### Calculated values: maximum atomic spin moment, density and mean nearest-neighbour distance of crystals that contain gallium

Calculations with PBE, performed in GPAW 26.7.0, provide the maximum atomic spin moment, density and mean nearest-neighbour distance of the 9 crystals that contain gallium shown below.

```
crystal     structure  max. spin moment of an atom (μB)  density (g/cm³)  mean nearest-neighbour distance (Å)
V4GaS8          F-43m                              1.17              3.8                                2.313
Mn2Al2GaGe       P4mm                              2.00              5.6                                2.565
GaFe2B2          Cmmm                              1.40              7.2                                2.017
Mn3GaC          Pm-3m                              1.39              7.4                                2.067
HfCrGa4          Pmmm                              3.03              8.3                                2.653
LaGa2FePt       I-4m2                              2.45              9.1                                2.673
MnGaNiPt        F-43m                              3.51             11.4                                2.617
GaFeNiPt        F-43m                              2.90             11.7                                2.599
MnGaPtRu        F-43m                              3.36             12.3                                2.645
```

Of the crystals listed, MnGaNiPt has the largest maximum atomic spin moment, at 3.51 μB, and V4GaS8 has the smallest, at 1.17 μB. Across the table, the maximum atomic spin moment is usually larger where the density is higher.

Compared with Mn2Al2GaGe, Mn3GaC has a higher density (7.4 g/cm³ versus 5.6 g/cm³) but a smaller maximum atomic spin moment (1.39 μB versus 2.00 μB), contrary to the general pattern. A mean maximum atomic spin moment of 3.05 μB is found for the 4 crystals that contain platinum, against 1.80 μB for all others in the table.